### Data for films with (0001) faces: ionisation energy and band gap

Listed here are the ionisation energy and band gap of 7 films with (0001) faces, each value calculated with r2SCAN+D3(BJ) in VASP. For the structures I relied on a prior relaxation with PBEsol.

```
crystal         crystal structure                    film  ionisation energy (eV)  band gap (eV)
Li2MgPb(0001)            P6_3/mmc                   4.3 Å                    2.81            0.6
YbMg2Sb2(0001)              P-3m1                   7.4 Å                    4.04            1.8
Si3N4(0001)                P6_3/m                   7.3 Å                    6.02            2.3
Al3GaO6(0001)                   –  9 Å, Ga at the surface                    6.68            4.6
Al2O3(0001)                     –  9 Å, Al at the surface                    7.03            5.7
GeO2(0001)                 P3_221                   5.7 Å                    8.48            2.4
SiO2(0001)                 P3_221                   9.1 Å                    8.70            4.3
```

The band gap ranges from 0.6 eV for Li2MgPb(0001) to 5.7 eV for Al2O3(0001). Crystals with a higher ionisation energy mostly have a larger band gap as well. One deviation concerns GeO2(0001) and Al3GaO6(0001): with 8.48 eV against 6.68 eV, GeO2(0001) has the higher ionisation energy, yet its band gap, 2.4 eV, is smaller than the 4.6 eV of Al3GaO6(0001). SiO2(0001) and Al2O3(0001) also go against the tendency: SiO2(0001) has the higher ionisation energy (8.70 eV against 7.03 eV), yet its band gap is smaller than that of Al2O3(0001) (4.3 eV against 5.7 eV). For the crystals that contain oxygen, 4 in all, the band gap averages 4.2 eV, while the others average 1.6 eV.